Below you'll find ionisation energy, electron affinity, band gap and mean nearest-neighbour distance of 15 films that contain cadmium, as calculated with PBE in VASP 6.6.1.

<table>
<tr><th>crystal</th><th>crystal structure</th><th>film</th><th>ionisation energy (eV)</th><th>electron affinity (eV)</th><th>band gap (eV)</th><th>mean nearest-neighbour distance (Å)</th></tr>
<tr><td>BaCd2BiSb(11-20)</td><td>P3m1</td><td>9.9 Å</td><td>3.7</td><td>3.288</td><td>0.41</td><td>3.032</td></tr>
<tr><td>SrCd2Sb2(11-20)</td><td>P-3m1</td><td>7.2 Å</td><td>4.0</td><td>3.650</td><td>0.37</td><td>2.971</td></tr>
<tr><td>ZnCd3HgTe5(11-20)</td><td>R3m</td><td>9.2 Å</td><td>5.2</td><td>4.034</td><td>1.20</td><td>2.765</td></tr>
<tr><td>MgCd4TeS4(100)</td><td>I-4m2</td><td>8.6 Å</td><td>5.3</td><td>4.130</td><td>1.14</td><td>2.523</td></tr>
<tr><td>ZnCd3Te2Se2(010)</td><td>Cm</td><td>11.1 Å</td><td>5.4</td><td>4.161</td><td>1.26</td><td>2.616</td></tr>
<tr><td>CdSe(110)</td><td>zinc blende</td><td>6.6 Å</td><td>5.7</td><td>4.205</td><td>1.45</td><td>2.635</td></tr>
<tr><td>CdSn2Te3(10-10)</td><td>P-3m1</td><td>15.5 Å</td><td>4.6</td><td>4.211</td><td>0.39</td><td>2.997</td></tr>
<tr><td>HgCdTe2(11-20)</td><td>R3m</td><td>9.4 Å</td><td>5.1</td><td>4.240</td><td>0.90</td><td>2.814</td></tr>
<tr><td>Cd3TeSeS(11-20)</td><td>P3m1</td><td>8.8 Å</td><td>5.6</td><td>4.253</td><td>1.35</td><td>2.608</td></tr>
<tr><td>MgCdS2(11-20)</td><td>R-3m</td><td>15.2 Å</td><td>5.2</td><td>4.295</td><td>0.87</td><td>2.567</td></tr>
<tr><td>MgCd2Se3(10-10)</td><td>P6_3mc</td><td>11.3 Å</td><td>5.8</td><td>4.369</td><td>1.44</td><td>2.598</td></tr>
<tr><td>Cd3Te2S(10-10)</td><td>–</td><td>12 Å, S at the surface</td><td>5.5</td><td>4.572</td><td>0.96</td><td>2.684</td></tr>
<tr><td>HgCdSe2(11-20)</td><td>P3m1</td><td>8.8 Å</td><td>5.7</td><td>4.597</td><td>1.06</td><td>2.637</td></tr>
<tr><td>CdHg4S5(100)</td><td>I-4m2</td><td>6.4 Å</td><td>5.6</td><td>4.696</td><td>0.90</td><td>2.527</td></tr>
<tr><td>CdSnO3(001)</td><td>C2/m</td><td>7.2 Å</td><td>7.6</td><td>6.307</td><td>1.26</td><td>2.071</td></tr>
</table>

CdSnO3(001) has the largest electron affinity here (6.307 eV), and BaCd2BiSb(11-20) the smallest (3.288 eV). Crystals with a higher ionisation energy mostly have a larger electron affinity as well, though not in every case. Compare CdSe(110) with MgCdS2(11-20): CdSe(110) has the higher ionisation energy, 5.7 eV against 5.2 eV, while its electron affinity of 4.205 eV is smaller than the 4.295 eV of MgCdS2(11-20).